# Crystals of three elements: shear modulus and Poisson's ratio

Please find below the shear modulus and Poisson's ratio of 10 crystals of three elements, which I calculated with PBEsol in the unnamed plane-wave code.

| crystal | structure | shear modulus (GPa) | Poisson's ratio |
|---|---|---|---|
| Zn5CdO6 | P3m1 | 33.8 | 0.384 |
| Hg4TeSe3 | P3m1 | 13.3 | 0.373 |
| SrZn2Ag | P4/mmm | 18.4 | 0.335 |
| ScGaN2 | P3m1 | 61.1 | 0.331 |
| In3NiAg | P3m1 | 34.9 | 0.322 |
| LaPtBi | half-Heusler | 36.5 | 0.319 |
| La4Se3S | Pm-3m | 37.7 | 0.297 |
| TiV3O8 | C2/m | 113.7 | 0.297 |
| BaTiO3 | P6_3/mmc | 82.0 | 0.275 |
| TeSO6 | R-3 | 139.2 | 0.120 |

The highest shear modulus belongs to TeSO6 (139.2 GPa), and the lowest shear modulus to Hg4TeSe3 (13.3 GPa). Crystals with a higher shear modulus tend, on the whole, to have a lower Poisson's ratio. This does not hold for ScGaN2 and LaPtBi. The shear modulus of ScGaN2 is higher, at 61.1 GPa against 36.5 GPa, but its Poisson's ratio is higher, at 0.331 against 0.319. Averaged over the 4 crystals that contain oxygen, the shear modulus is 92.2 GPa. For the remaining crystals it is 33.6 GPa.